## Calculated surface energy and mean nearest-neighbour distance for films with (100) faces

This report covers 9 films with (100) faces. Their surface energy and mean nearest-neighbour distance were obtained from MACE-MPA-0 calculations carried out with MACE.

\begin{tabular}{lrrrr}
\hline
crystal & crystal structure & film & surface energy (J/m²) & mean nearest-neighbour distance (Å) \\
\hline
Tl2CdGeTe4(100) & I-42m & 4.2 Å & 0.10 & 2.94 \\
LaAgSO(100) & P4/nmm & 12.3 Å & 0.82 & 2.44 \\
LaAl3Au(100) & I4mm & 4.4 Å & 1.10 & 2.70 \\
MoAs2(100) & C2/m & 4.0 Å & 1.19 & 2.58 \\
AlCu(100) & C2/m & 11.3 Å & 1.20 & 2.57 \\
ThAgPO(100) & P4/nmm & 5.9 Å & 1.34 & 2.38 \\
TiAl2(100) & Cmmm & 5.9 Å & 1.70 & 2.74 \\
NiRuSi2(100) & P2\_1 & 13.7 Å & 2.10 & 2.34 \\
TaNbN2(100) & Imm2 & 8.7 Å & 2.57 & 2.14 \\
\hline
\end{tabular}

Most crystals with a larger mean nearest-neighbour distance show a lower surface energy, but this holds as a tendency rather than a rule. An example that breaks the trend is TiAl2(100), which has a larger mean nearest-neighbour distance than LaAgSO(100) (2.74 Å and 2.44 Å) but a surface energy that is higher (1.70 J/m² and 0.82 J/m²).